Calculated density of states near the Fermi level and work function of films with (010) faces that contain silicon

Below are calculated density of states near the Fermi level and work function for 9 films with (010) faces that contain silicon. The method throughout is r2SCAN, and the code is VASP. The atomic positions and cell shapes used here were obtained earlier with PBEsol.

| crystal | crystal structure | film | DOS within 0.2 eV of the Fermi level (states/eV per atom) | work function (eV) |
|---|---|---|---|---|
| ZrTa2W3Si3(010) | – | 9 Å, Zr at the surface | 0.781 | 3.36 |
| Ti2SiGe(010) | P-6m2 | 5.2 Å | 0.728 | 3.89 |
| HfNiSiGe(010) | P2_1/m | 3.7 Å | 0.695 | 4.53 |
| ZrTiSi2(010) | P2_1/m | 3.7 Å | 0.590 | 4.04 |
| TaW2Si4Ge2(010) | Cm | 4.6 Å | 0.514 | 4.54 |
| TiWSi4(010) | Amm2 | 5.0 Å | 0.489 | 4.76 |
| NiSi2P3(010) | – | 11 Å, P at the surface | 0.398 | 5.72 |
| PtIrSi2(010) | P2_1/m | 5.3 Å | 0.398 | 4.89 |
| NiSi(010) | Pmmn | 6.5 Å | 0.324 | 4.91 |

The density of states near the Fermi level ranges from 0.324 states/eV per atom for NiSi(010) up to 0.781 states/eV per atom for ZrTa2W3Si3(010). The work function and the density of states near the Fermi level mostly move in opposite directions here, with a few crystals out of step.

For HfNiSiGe(010) and ZrTiSi2(010) the rule breaks down. The work function is 4.53 eV for HfNiSiGe(010) and 4.04 eV for ZrTiSi2(010), while the density of states near the Fermi level is 0.695 states/eV per atom for HfNiSiGe(010) and 0.590 states/eV per atom for ZrTiSi2(010), so the density of states near the Fermi level of HfNiSiGe(010) is higher. The mean density of states near the Fermi level is 0.646 states/eV per atom among the 3 crystals that contain germanium and 0.497 states/eV per atom among the rest.